Below are the Young's modulus and formation energy of 7 crystals that contain titanium, all calculated with PET-OMAD-S using UPET.

| crystal | structure | Young's modulus (GPa) | formation energy (eV/atom) |
|---|---|---|---|
| Ti4Al3Cu | I4/mmm | 140.87 | -0.3139 |
| Ti3VSi8 | Pmm2 | 233.85 | -0.6057 |
| TiAl2WSn2 | Cc | 116.84 | 0.0078 |
| TiTa2W3 | P2/m | 150.73 | -0.0324 |
| Ti2CuAg | P4mm | 147.90 | -0.1036 |
| Ti2Al3C4 | P6_3/mmc | 342.10 | -0.4353 |
| HfTi3B8 | P6/mmm | 518.42 | -1.0899 |

At the top of the formation energy range is TiAl2WSn2 with 0.0078 eV/atom, and at the bottom is HfTi3B8 with -1.0899 eV/atom. Where the Young's modulus is higher, the formation energy is mostly lower. An exception to this is TiTa2W3. Its Young's modulus (150.73 GPa) is higher than that of Ti4Al3Cu (140.87 GPa), yet its formation energy (-0.0324 eV/atom) is higher than the -0.3139 eV/atom of Ti4Al3Cu.